# Results for crystals that contain cobalt: formation energy and net spin moment per atom

For 14 crystals that contain cobalt, formation energy and net spin moment per atom were calculated with PBE using VASP 6.6.1. The results are given below. The mean atomic mass follows directly from the composition and is not a calculation result.

```
crystal        structure  formation energy (eV/atom)  mean atomic mass (u)  net moment per atom (μB)
MnCoNiPt          P4/mmm                       -0.12                 91.91                     1.319
MnFeCoNi9           P4mm                       -0.06                 58.16                     1.115
FeCoNi2Pd2Pt2       Pmmm                       -0.08                104.40                     1.028
CoNiPd2             Cmmm                        0.05                 82.62                     0.837
Zn3Co5Ge2           Cmcm                       -0.04                 63.61                     0.429
MgZn3CoO5           Imm2                       -1.42                 35.94                     0.300
Nb4Co2B            Fd-3m                       -0.18                 71.47                     0.235
Co2Pt2SiGe            Pm                       -0.36                101.46                     0.191
SrCr2Co6P5          Pmmn                       -0.58                 50.01                     0.114
TaCo3Rh3W          P-4m2                       -0.28                106.29                     0.072
Ti2Ta2Co2C         I-4m2                       -0.46                 83.93                     0.023
Co8Ni4As4P          I4/m                       -0.24                 60.99                     0.008
TaCoSi2             Pnma                       -0.34                 74.01                     0.000
CrCoO3               R32                       -1.51                 31.79                     0.000
```

Averaged over the 5 entries that contain nickel, the net spin moment per atom is 0.861 μB, compared with 0.152 μB for the rest. Where the net spin moment per atom is larger, the formation energy is usually higher too. Compared with Co8Ni4As4P, MgZn3CoO5 has a larger net spin moment per atom (0.300 μB against 0.008 μB) but a lower formation energy (-1.42 eV/atom against -0.24 eV/atom), contrary to the tendency. A second exception is MnCoNiPt against CoNiPd2: the net spin moment per atom of MnCoNiPt is larger (1.319 μB against 0.837 μB), yet its formation energy is lower (-0.12 eV/atom against 0.05 eV/atom).